Single layers: electron affinity, ionisation energy and band gap

Each row gives one of 13 single layers. The columns hold the electron affinity, ionisation energy and band gap, as calculated with SCAN in VASP. The crystal structures had been relaxed with PBE before these calculations.

| crystal | electron affinity (eV) | ionisation energy (eV) | band gap (eV) |
|---|---|---|---|
| Sb2TeSe2 | 4.877 | 5.7 | 0.867 |
| FePTe3 | 4.812 | 5.3 | 0.448 |
| SbN | 3.039 | 5.1 | 2.025 |
| PtSnS4 | 4.880 | 6.5 | 1.573 |
| Sb2Se3 | 4.492 | 5.4 | 0.910 |
| PbO | 1.926 | 4.7 | 2.820 |
| CdSiCl6 | 3.676 | 8.0 | 4.303 |
| Ge4TeSe3 | 3.447 | 4.5 | 1.099 |
| As4Se3S3 | 4.894 | 5.8 | 0.874 |
| CdGeCl6 | 5.245 | 8.1 | 2.904 |
| CdSnCl6 | 4.969 | 8.4 | 3.409 |
| Sc4Se3S3 | 5.027 | 6.9 | 1.873 |
| WMoS4 | 4.256 | 6.1 | 1.802 |

Of all entries, CdGeCl6 shows the largest electron affinity (5.245 eV). The smallest electron affinity belongs to PbO (1.926 eV). Where the ionisation energy is higher, the electron affinity is mostly larger too. CdSiCl6 and Sb2TeSe2 do not fit the tendency. The ionisation energy is 8.0 eV for CdSiCl6 and 5.7 eV for Sb2TeSe2. The electron affinity is 3.676 eV for CdSiCl6 and 4.877 eV for Sb2TeSe2, so the electron affinity of CdSiCl6 is smaller. Likewise, WMoS4 has a higher ionisation energy than FePTe3, at 6.1 eV compared with 5.3 eV. Its electron affinity of 4.256 eV is nevertheless smaller than the 4.812 eV of FePTe3. A similar ionisation energy does not mean a similar electron affinity. CdSiCl6 has 8.0 eV and 3.676 eV, while CdGeCl6 has 8.1 eV and 5.245 eV.